### Values of substitution energy and density of states near the Fermi level for point defects in crystals that contain hafnium

Below are 15 point defects in crystals that contain hafnium with their substitution energy and density of states near the Fermi level. All values were calculated with r2SCAN using GPAW 26.7.0.

| crystal | crystal structure | defect | substitution energy (eV) | DOS within 0.4 eV of the Fermi level (states/eV per atom) |
|---|---|---|---|---|
| HfTiC2 | R-3m | O-doped, cell of 28 atoms | −4.5 | 0.148 |
| HfWCN | P3m1 | Nb-doped, cell of 36 atoms | 0.0 | 0.352 |
| Hf2SnC | P6_3/mmc | Sb-doped, cell of 32 atoms | 0.1 | 0.341 |
| ZrHf2C3 | P-3m1 | P-doped, cell of 24 atoms | 0.4 | 0.146 |
| HfTi3Si3Ge | Pm | Ta-doped, cell of 32 atoms | 0.7 | 0.353 |
| Hf2InC | P6_3/mmc | P-doped, cell of 32 atoms | 0.7 | 0.283 |
| Hf4CN | Cmmm | W-doped, cell of 24 atoms | 1.1 | 0.398 |
| HfTi2CN2 | I4/mmm | B-doped, cell of 30 atoms | 1.2 | 0.349 |
| ZrHfTiN3 | P3m1 | V-doped, cell of 24 atoms | 1.8 | 0.388 |
| HfTaNbC3 | I4mm | W-doped, cell of 30 atoms | 1.8 | 0.301 |
| ZrHfCN | P3m1 | Mo-doped, cell of 36 atoms | 2.2 | 0.286 |
| Hf2S | P6_3/mmc | Te-doped, cell of 24 atoms | 2.8 | 0.430 |
| Hf2NbCN2 | P3m1 | Mo-doped, cell of 24 atoms | 3.0 | 0.265 |
| HfTiN2 | Pmmn | W-doped, cell of 32 atoms | 3.8 | 0.350 |
| HfB2 | P6/mmm | La-doped, cell of 54 atoms | 4.6 | 0.070 |

Te-doped Hf2S comes out on top for density of states near the Fermi level with 0.430 states/eV per atom, while La-doped HfB2 sits at the bottom with 0.070 states/eV per atom. In this table, the density of states near the Fermi level and the substitution energy don't seem to be related in any clear way. Each defect is neutral, and its energy assumes atoms are exchanged with the pure elements.